What follows is a table of density and volume per atom for 16 crystals of space group Pmmm, computed with PBE in VASP 6.6.1. Unlike the other columns, the mean atomic mass is simply worked out from the formula and is not a computed result.

| crystal | density (g/cm³) | mean atomic mass (u) | volume per atom (Å³) |
|---|---|---|---|
| AlH2 | 0.9 | 10 | 17.8 |
| Rb | 1.5 | 85 | 97.8 |
| Mg2Si3N | 2.5 | 24 | 16.1 |
| Br | 3.0 | 80 | 44.0 |
| MgSiN | 3.1 | 22 | 11.9 |
| TiSi2 | 3.4 | 35 | 17.1 |
| Y3F2 | 4.3 | 61 | 23.4 |
| MgGa3As3 | 4.5 | 65 | 23.9 |
| GaInO2 | 5.5 | 54 | 16.3 |
| TlO2 | 5.7 | 79 | 22.9 |
| DyMgSb3 | 6.3 | 110 | 29.1 |
| GaSb3 | 6.6 | 109 | 27.3 |
| Sn5As3 | 6.8 | 102 | 25.1 |
| Hf3MoSi | 7.5 | 132 | 29.1 |
| Ta2O5 | 8.0 | 63 | 13.2 |
| TiMo3Ge8 | 8.1 | 76 | 15.6 |

As a rough guide, the crystals whose volume per atom is larger are mostly also the ones whose mean atomic mass is higher. Compare AlH2 with Ta2O5: the volume per atom is 17.8 Å³ for AlH2 and 13.2 Å³ for Ta2O5, so AlH2 has the larger volume per atom. Even so, its mean atomic mass of 10 u is lower than the 63 u of Ta2O5. Another pair that does not fit is Br and GaSb3. Although Br has the larger volume per atom, at 44.0 Å³ versus 27.3 Å³, its mean atomic mass is lower: 80 u against 109 u for GaSb3. Rb has the largest volume per atom in the table, at 97.8 Å³. The smallest volume per atom belongs to MgSiN, at 11.9 Å³.